This table holds bulk modulus and Young's modulus of 9 crystals of space group Cm, each computed with MACE-MPA-0 using MACE 0.3.16.

| crystal | bulk modulus (GPa) | Young's modulus (GPa) |
|---|---|---|
| ZrTaNb5N7 | 293.2 | 208.06 |
| NiPd7B4 | 174.8 | 134.18 |
| Ni5Pd2IrSi8 | 162.4 | 186.45 |
| YSc2Al3N6 | 156.4 | 131.47 |
| GaB5Sb5As | 98.6 | 109.13 |
| Si5SnPbC5 | 83.1 | 110.93 |
| Al4Ga2As5P | 80.0 | 90.43 |
| AlGa2Sb2As | 53.4 | 70.71 |
| MgSnS3 | 48.8 | 54.87 |

As a rule, though not without exceptions, a crystal with a higher Young's modulus also has a higher bulk modulus. Ni5Pd2IrSi8 and NiPd7B4 run against this: Ni5Pd2IrSi8 has the higher Young's modulus (186.45 GPa against 134.18 GPa), yet its bulk modulus is lower, 162.4 GPa against 174.8 GPa. The 3 crystals that contain arsenic have a mean bulk modulus of 77.3 GPa. The others average 153.1 GPa.